Computed elastic constant C44, volume per atom, elastic constant C11 and minimum optical phonon frequency of selected crystals of space group R3m

The table below gives the elastic constant C44, volume per atom, elastic constant C11 and minimum optical phonon frequency of 15 crystals of space group R3m. All values were calculated with MACE-MPA-0 in MACE.

```
crystal,C44 (GPa),volume per atom (Å³),C11 (GPa),min. optical phonon at Γ (cm⁻¹)
InBN2,64,10.7,27.76,180.18
ZnSiN2,68,10.9,294.42,153.71
Ti2NiPtGe2,54,16.7,225.46,91.63
CoNi2Ru,36,11.9,382.42,90.15
NaScPBr,14,24.2,77.53,75.01
MgSnAsP,8,27.0,83.52,74.27
HfMoCN,131,11.0,407.69,72.36
Fe2NiPt,44,13.0,283.14,66.61
Co3NiRu3,113,12.5,456.68,58.20
Ga5As4P,32,23.1,124.68,44.68
Mg2Zn3Se4S,18,24.4,89.74,31.90
In4CdAs4Se,16,29.9,80.23,27.02
In4BiSbP2,13,32.0,69.02,25.25
In7As6P,19,29.2,90.27,23.47
Mn2Hg2SeS3,10,25.6,63.55,21.08
```

In most cases, the crystals with a higher elastic constant C11 are also those with a higher elastic constant C44. One exception is Mg2Zn3Se4S. Its elastic constant C11 is higher than that of InBN2 (89.74 GPa against 27.76 GPa), and still its elastic constant C44, at 18 GPa, is lower than that of InBN2, at 64 GPa.